# Results for films that contain manganese: net spin moment per atom and work function

The net spin moment per atom and work function of 10 films that contain manganese were computed at the PBEsol level with VASP. The table below gives the results.

<table>
<tr><th>crystal</th><th>crystal structure</th><th>film</th><th>net moment per atom (μB)</th><th>work function (eV)</th></tr>
<tr><td>MnAl(110)</td><td>P4/mmm</td><td>11.6 Å</td><td>1.2</td><td>4.632</td></tr>
<tr><td>MnCoF4(100)</td><td>–</td><td>10 Å, F at the surface</td><td>1.3</td><td>5.256</td></tr>
<tr><td>MnSi(001)</td><td>P2_13</td><td>9.0 Å</td><td>0.8</td><td>4.342</td></tr>
<tr><td>MnS(001)</td><td>rock salt</td><td>7.4 Å</td><td>2.3</td><td>4.359</td></tr>
<tr><td>NaMnH4(010)</td><td>Cmmm</td><td>10.2 Å</td><td>0.5</td><td>4.538</td></tr>
<tr><td>TaMn2Al(110)</td><td>Heusler</td><td>4.2 Å</td><td>0.8</td><td>4.541</td></tr>
<tr><td>Ca3MnO4(010)</td><td>C2/m</td><td>5.0 Å</td><td>0.6</td><td>2.326</td></tr>
<tr><td>Na2MnN2(11-20)</td><td>P-3m1</td><td>4.5 Å</td><td>0.2</td><td>2.072</td></tr>
<tr><td>MnAs(100)</td><td>Pnma</td><td>8.1 Å</td><td>1.3</td><td>4.884</td></tr>
<tr><td>YMnSi(100)</td><td>P4/nmm</td><td>7.7 Å</td><td>0.6</td><td>3.469</td></tr>
</table>

The largest work function in the table belonged to MnCoF4(100) (5.256 eV), the smallest to Na2MnN2(11-20) (2.072 eV). The net spin moment per atom mostly rose with the work function across the table. An exception appeared between MnAl(110) and MnS(001). The work function was 4.632 eV for MnAl(110) and 4.359 eV for MnS(001), but the net spin moment per atom was 1.2 μB and 2.3 μB, so the net spin moment per atom of MnAl(110) was smaller. For MnSi(001) the work function was 4.342 eV and the net spin moment per atom 0.8 μB. For MnS(001) the work function was close, at 4.359 eV, but the net spin moment per atom was 2.3 μB.